Density and minimum optical phonon frequency of crystals that contain hafnium

Here we report the density and minimum optical phonon frequency for 16 crystals that contain hafnium, all calculated with MACE-MPA-0+D3(BJ) using MACE.

| crystal | structure | density (g/cm³) | min. optical phonon at Γ (cm⁻¹) |
|---|---|---|---|
| Zr2Hf4SiGeO16 | P-4m2 | 7.0 | -70.81 |
| HfTiSe4 | I4_1/amd | 5.8 | -35.50 |
| BaHfAl2O6 | R32 | 7.0 | -237.32 |
| ZrHfTi2Se8 | Pmm2 | 5.8 | -65.88 |
| KHf2BiO6 | Amm2 | 8.2 | 41.51 |
| Zr2Hf3S10 | C2/m | 5.3 | 32.46 |
| HfTi2Pb3O9 | Cmmm | 8.9 | -168.05 |
| ZrHfVS6 | P3m1 | 4.7 | -96.19 |
| HfGeO4 | P2_12_12 | 8.1 | 99.03 |
| ZrHf3O8 | R-3m | 9.6 | 78.03 |
| HfAl2PbO6 | R32 | 8.4 | -223.50 |
| HfSn2Se6 | C2/m | 6.5 | 37.24 |
| Zr3HfS8 | C2/c | 4.9 | 47.63 |
| ZrHf2SnS8 | I-42m | 5.6 | 29.21 |
| HfTiPb2O6 | Pmm2 | 9.0 | -57.31 |
| Hf5SiN8 | R-3m | 10.1 | 51.06 |

HfGeO4 has the highest minimum optical phonon frequency in the table, at 99.03 cm⁻¹, and BaHfAl2O6 has the lowest, at -237.32 cm⁻¹. Across these crystals, the minimum optical phonon frequency and the density do not relate in any obvious pattern. The mean minimum optical phonon frequency is -149.62 cm⁻¹ among the 3 crystals that contain lead and -6.89 cm⁻¹ among the others.

The phonon table lists imaginary frequencies as negative numbers. Any such entry means the structure is unstable in the form given.